Computed distance to the site's neighbours and change in volume per atom for point defects in crystals that contain silicon

We report the calculated distance to the site's neighbours and change in volume per atom of 20 point defects in crystals that contain silicon. All values come from SevenNet-l3i5 runs in SevenNet.

```
crystal,crystal structure,defect,mean distance to neighbours (Å),change in volume (%)
ZrSiO4,I4_1/a,"As-doped, cell of 24 atoms",2.1934,7.5
ZrHfSi2O8,I-4,"Cl-doped, cell of 24 atoms",2.3819,4.7
SiO2,P6_322,"Br-doped, cell of 36 atoms",2.3999,2.6
TiSi,Pnma,6.25% Sb,2.6936,2.2
CoNi3Si8,Pmmm,12.5% As,2.5932,2.1
SiGePbC,P3m1,11.1% Sb,2.5916,2.1
CrSi2,P6_222,"Re-doped, cell of 27 atoms",2.5583,1.7
Si7Ge3,Imm2,"Sb-doped, cell of 30 atoms",2.5861,1.4
Si3N4,I-43d,"C-doped, cell of 28 atoms",1.7999,1.2
Si2GeN4,R3m,"C-doped, cell of 28 atoms",1.8883,1.1
VSiC2,P3m1,"Ga-doped, cell of 36 atoms",2.0264,1.1
Mg2SiO4,P-3m1,"Ga-doped, cell of 42 atoms",1.8758,1.1
TaSi5C6,P3m1,"Al-doped, cell of 48 atoms",2.0032,0.7
SrSi2,P4_332,"Ga-doped, cell of 24 atoms",2.4855,0.7
Co3RuSi3Ge,R3,"Pd-doped, cell of 32 atoms",2.6504,0.7
Si4GeSnC4,Cm,"Al-doped, cell of 30 atoms",2.0409,0.6
Si2Ge3Sn,Cm,"Ga-doped, cell of 36 atoms",2.5130,0.4
SiGe3,Pmm2,"Al-doped, −3% biaxial strain in the (100) plane, cell of 64 atoms",2.4432,0.1
Si3Ge7,R3m,"P-doped, cell of 30 atoms",2.4465,-0.4
SiC,P3m1,5% P,1.8529,-0.4
```

Knowing the change in volume per atom of a crystal in this table says little about its distance to the site's neighbours. Averaged over the 4 crystals that contain oxygen, the change in volume per atom is 4.0 %. The remaining crystals average 1.0 %.